## Current results on work function, maximum atomic spin moment and density of states near the Fermi level for films with (10-10) faces

The table below lists the work function, maximum atomic spin moment and density of states near the Fermi level I have calculated so far for 6 films with (10-10) faces, using PBEsol in VASP. The starting point was a set of structures relaxed earlier with PBE.

```json
[
  {"crystal": "FeNi(10-10)", "crystal structure": "R-3m", "film": "5.8 Å", "work function (eV)": 4.648, "max. spin moment of an atom (μB)": 2.90, "DOS within 0.2 eV of the Fermi level (states/eV per atom)": 1.18},
  {"crystal": "Fe2Ni(10-10)", "crystal structure": "P-3m1", "film": "14.0 Å", "work function (eV)": 4.361, "max. spin moment of an atom (μB)": 2.87, "DOS within 0.2 eV of the Fermi level (states/eV per atom)": 1.15},
  {"crystal": "Ta4V2C3(10-10)", "crystal structure": "–", "film": "8 Å, V at the surface", "work function (eV)": 3.433, "max. spin moment of an atom (μB)": 1.27, "DOS within 0.2 eV of the Fermi level (states/eV per atom)": 0.72},
  {"crystal": "FeSi(10-10)", "crystal structure": "NiAs type", "film": "7.2 Å", "work function (eV)": 4.670, "max. spin moment of an atom (μB)": 0.99, "DOS within 0.2 eV of the Fermi level (states/eV per atom)": 0.94},
  {"crystal": "Ti3Ag2PdGe3(10-10)", "crystal structure": "–", "film": "12 Å, Pd at the surface", "work function (eV)": 3.833, "max. spin moment of an atom (μB)": 0.66, "DOS within 0.2 eV of the Fermi level (states/eV per atom)": 0.80},
  {"crystal": "Ti3ZnAg2Ge3(10-10)", "crystal structure": "–", "film": "12 Å, Zn at the surface", "work function (eV)": 4.135, "max. spin moment of an atom (μB)": 0.44, "DOS within 0.2 eV of the Fermi level (states/eV per atom)": 0.70}
]
```

FeSi(10-10) comes out with the largest work function in the table, 4.670 eV, while the smallest work function, 3.433 eV, belongs to Ta4V2C3(10-10). On the whole, a larger work function is mostly found in the crystals whose density of states near the Fermi level is higher. I note an exception in FeNi(10-10) compared with FeSi(10-10): its density of states near the Fermi level is higher (1.18 states/eV per atom versus 0.94 states/eV per atom), while its work function is smaller (4.648 eV versus 4.670 eV).